This table holds density of states near the Fermi level and Fermi velocity for 6 crystals of the NiAs type. The calculations used PBE as implemented in GPAW 26.7.0. Before the calculations, the structures were relaxed with LDA. Unlike the other columns, the mean atomic mass follows directly from the formula.

```
crystal,mean atomic mass (u),DOS within 0.2 eV of the Fermi level (states/eV per atom),mean Fermi velocity (×10⁵ m/s)
PtBi,202.0,0.448,9.086
PbC,109.6,0.472,6.997
TaN,97.5,0.248,5.024
MoAs,85.4,0.498,5.339
MoP,63.5,0.422,6.078
MoN,55.0,0.465,7.085
```

In this set, the Fermi velocity does not follow the mean atomic mass in any clear way. The Fermi velocity is highest for PtBi, with 9.086 ×10⁵ m/s, and lowest for TaN, with 5.024 ×10⁵ m/s. Down the group, the Fermi velocity falls at each step: MoN 7.085 ×10⁵ m/s, MoP 6.078 ×10⁵ m/s, MoAs 5.339 ×10⁵ m/s.